## Crystals of space group P3m1: shear modulus and elastic constant C11

Listed are 10 crystals of space group P3m1 and their shear modulus and elastic constant C11. The calculations used PET-OMat-S and were carried out in UPET.

```
crystal      shear modulus (GPa)  C11 (GPa)
CoIrRu                    160.34        505
TiTaNb2C2                  79.64        374
NiCuPt                     79.40        338
Zr2NbMo3N6                 50.98        338
Zn4TeS3                    28.32         95
MnZnCd2O4                  24.75        131
In2AuPd2                   21.66        122
MgZn3Te2Se2                19.32         72
Cd3TeS2                    14.07         68
NiCuSn3                     9.16         92
```

At one end of the shear modulus column stands CoIrRu with 160.34 GPa. At the other end stands NiCuSn3 with 9.16 GPa. As a rule here, the elastic constant C11 is higher in crystals whose shear modulus is higher. Zn4TeS3 and MnZnCd2O4 go against this. Although Zn4TeS3 has the higher shear modulus of the two (28.32 GPa and 24.75 GPa), its elastic constant C11 of 95 GPa is lower than the 131 GPa of MnZnCd2O4. The mean shear modulus is 20.57 GPa for the 3 crystals that contain tellurium and 60.85 GPa for all others. Calculations of this kind do not show whether all of these crystals can be made. Some of them exist only on paper.